The table below collects the distance to the site's neighbours and maximum atomic spin moment of 11 aluminium-doped crystals, all of which were calculated at the r2SCAN level with VASP 6.6.1.

<table>
<tr><th>crystal</th><th>crystal structure</th><th>defect</th><th>mean distance to neighbours (Å)</th><th>max. spin moment of an atom (μB)</th></tr>
<tr><td>CrO2</td><td>P4_2/mnm</td><td>Al-doped, cell of 24 atoms</td><td>1.889</td><td>2.2</td></tr>
<tr><td>CoPt</td><td>P4/mmm</td><td>Al-doped, cell of 32 atoms</td><td>2.690</td><td>2.2</td></tr>
<tr><td>Ge2SnN4</td><td>P2_1/m</td><td>Al-doped, cell of 28 atoms</td><td>1.863</td><td>0.3</td></tr>
<tr><td>Ge3Sb2O9</td><td>–</td><td>Al-doped, sheet, cell of 28 atoms</td><td>1.747</td><td>0.2</td></tr>
<tr><td>SiO2</td><td>P3_221</td><td>Al-doped, cell of 27 atoms</td><td>1.732</td><td>0.2</td></tr>
<tr><td>Ge3Sn3N8</td><td>C2</td><td>Al-doped, cell of 28 atoms</td><td>1.869</td><td>0.2</td></tr>
<tr><td>Sr3GeO5</td><td>P-43m</td><td>Al-doped, cell of 36 atoms</td><td>1.769</td><td>0.2</td></tr>
<tr><td>Ba2ZnGe2O7</td><td>P-42_1m</td><td>Al-doped, cell of 24 atoms</td><td>1.757</td><td>0.2</td></tr>
<tr><td>Si2N2O</td><td>Cmc2_1</td><td>Al-doped, cell of 30 atoms</td><td>1.812</td><td>0.2</td></tr>
<tr><td>Rb2SnCl6</td><td>Fm-3m</td><td>Al-doped, cell of 36 atoms</td><td>2.315</td><td>0.1</td></tr>
<tr><td>Ti5SiN8</td><td>I-4</td><td>Al-doped, cell of 28 atoms</td><td>1.866</td><td>0.1</td></tr>
</table>

No consistent connection between the distance to the site's neighbours and the maximum atomic spin moment emerges from these data. With almost matching distances to the site's neighbours of 1.889 Å and 1.863 Å, Al-doped CrO2 and Al-doped Ge2SnN4 nonetheless differ distinctly in maximum atomic spin moment (2.2 μB versus 0.3 μB).